Table of maximum zone-centre phonon frequency without LO shift, band gap and refractive index for crystals that contain magnesium

The following table summarises the maximum zone-centre phonon frequency without LO shift, band gap and refractive index of 7 crystals that contain magnesium, each calculated with LDA as implemented in Quantum ESPRESSO.

| crystal | max. phonon at Γ, no LO shift (cm⁻¹) | band gap (eV) | long-wavelength refractive index |
|---|---|---|---|
| Mg5ZnO6 (P-3m1) | 692.2 | 3.75 | 1.855 |
| MgSnO3 (R-3) | 631.0 | 2.89 | 1.967 |
| MgSe (zinc blende) | 279.4 | 2.54 | 2.195 |
| MgTe (zinc blende) | 246.0 | 2.38 | 2.375 |
| MgC2 (rutile) | 1979.5 | 2.25 | 2.085 |
| KMgSb (P4/nmm) | 269.1 | 1.28 | 2.796 |
| MgBe2As2 (P-3m1) | 488.0 | 0.27 | 3.279 |

In most cases, a larger band gap goes together with a lower refractive index. A comparison of MgSe with MgC2 runs against this tendency: MgSe has a larger band gap (2.54 eV against 2.25 eV), and yet its refractive index, 2.195, is higher than the 2.085 of MgC2. The band gap ranges from 0.27 eV for MgBe2As2 to 3.75 eV for Mg5ZnO6.